### Crystals that contain ruthenium, calculated net spin moment per atom and density of states near the Fermi level

This page collects calculated net spin moment per atom and density of states near the Fermi level for 19 crystals that contain ruthenium. The calculations used LDA in GPAW 26.7.0. Structure relaxation was done separately, with PBE. The mean atomic mass is not a calculated result. It follows from the formula.

```
crystal,net moment per atom (μB),DOS within 0.2 eV of the Fermi level (states/eV per atom),mean atomic mass (u)
RuH3 (R-3c),0.000,0.54,26.0
SrCaRu2O6 (I-42m),0.243,0.78,42.6
Co3RuSi4 (R3),0.000,0.75,48.8
BaSrRu2O6 (Imm2),0.286,0.69,52.3
BaRuO3 (cubic perovskite),0.285,0.73,57.3
K2RuBr3Cl3 (R3m),0.222,0.63,58.4
Co5Ru (P2/m),1.242,1.58,66.0
Ti3CoRuMo (P4mm),0.000,0.80,66.6
TiCoCuRu (P4mm),0.241,1.16,67.9
Al2Cu3Ru3 (R-3m),0.190,0.94,68.5
Co2CuRu (P-6m2),0.588,1.02,70.6
LaRuBi2O6 (R3),0.099,0.52,75.4
TaRuC2 (P4/mmm),0.000,0.81,76.5
FeRu (Cmmm),1.522,1.42,78.5
Co2NiRu3 (P4/mmm),0.517,1.66,80.0
CoRu (Cmmm),1.055,1.80,80.0
Co3Rh2Ru (P3m1),0.795,1.18,80.6
Ru2Ge3 (I4/mmm),0.148,0.91,84.0
Co3Ir2Ru (P3m1),0.762,1.10,110.4
```

On the whole, the density of states near the Fermi level is higher in crystals whose net spin moment per atom is larger. The tendency does not hold for BaSrRu2O6 compared with Ru2Ge3. BaSrRu2O6 has the larger net spin moment per atom, 0.286 μB against 0.148 μB. Its density of states near the Fermi level of 0.69 states/eV per atom is still lower than the 0.91 states/eV per atom of Ru2Ge3.